Using UPET at the PET-MAD-S 1.6+D3(BJ) level, we computed the elastic constant C13 and maximum zone-centre phonon frequency without LO shift of 8 crystals that contain antimony. The table collects these results.

| crystal | structure | C13 (GPa) | max. phonon at Γ, no LO shift (cm⁻¹) |
|---|---|---|---|
| AlGaSbP | R3m | 34.23 | 379.4 |
| AlGa4Sb5 | R3m | 27.09 | 325.7 |
| In2SbP | R3m | 32.92 | 322.8 |
| In3SbAsP | P3m1 | 33.65 | 306.3 |
| BiSbSe3 | R3m | 23.23 | 202.8 |
| Bi3SbSe6 | R3m | 22.54 | 201.4 |
| InSbTeSe2 | R3m | 21.43 | 198.2 |
| Sb2Te3 | R-3m | 18.68 | 179.9 |

No crystal in the table exceeds AlGaSbP in maximum zone-centre phonon frequency without LO shift (379.4 cm⁻¹), and none falls below Sb2Te3 (179.9 cm⁻¹). Compare the maximum zone-centre phonon frequency without LO shift with the elastic constant C13: where one is higher, the other is usually higher too. AlGa4Sb5 and In3SbAsP go against this. The maximum zone-centre phonon frequency without LO shift is higher for AlGa4Sb5 (325.7 cm⁻¹) than for In3SbAsP (306.3 cm⁻¹), whereas the elastic constant C13 of AlGa4Sb5, 27.09 GPa, is lower than that of In3SbAsP, 33.65 GPa. If we take only the 3 crystals that contain phosphorus, we find a mean maximum zone-centre phonon frequency without LO shift of 336.2 cm⁻¹, compared with 221.6 cm⁻¹ for all others.

These results do not establish that each crystal can be made. Some of the structures here exist only on paper.